The following table contains calculated values of surface energy and mean nearest-neighbour distance for 7 films with (100) faces. The calculations were carried out in the chgnet package with CHGNet 0.3.0.

```
crystal	crystal structure	film	surface energy (J/m²)	mean nearest-neighbour distance (Å)
GaIn4As5(100)	Imm2	6.5 Å	0.2	2.566
AlGa2Sb3(100)	Imm2	8.8 Å	0.3	2.621
GaInP2(100)	Pmn2_1	4.0 Å	0.3	2.354
Co2SiGe(100)	P2_1	8.9 Å	0.7	2.313
Mn2AlAs(100)	P2_1	4.7 Å	0.9	2.438
SnO2(100)	P4_2/mnm	4.8 Å	0.9	2.035
Sc3CoC4(100)	Immm	3.4 Å	1.3	1.790
```

The lowest surface energy in this set, 0.2 J/m², belongs to GaIn4As5(100), and the highest surface energy, 1.3 J/m², belongs to Sc3CoC4(100). It can be seen that surface energy and mean nearest-neighbour distance mostly run in opposite directions: the crystals with a higher surface energy usually have a smaller mean nearest-neighbour distance. An exception to this tendency is formed by Mn2AlAs(100) and Co2SiGe(100). The surface energy of Mn2AlAs(100) is higher (0.9 J/m² against 0.7 J/m²), yet its mean nearest-neighbour distance (2.438 Å) is larger than that of Co2SiGe(100) (2.313 Å). A mean surface energy of 0.3 J/m² is found for the 3 crystals that contain gallium, and one of 0.9 J/m² for all the others.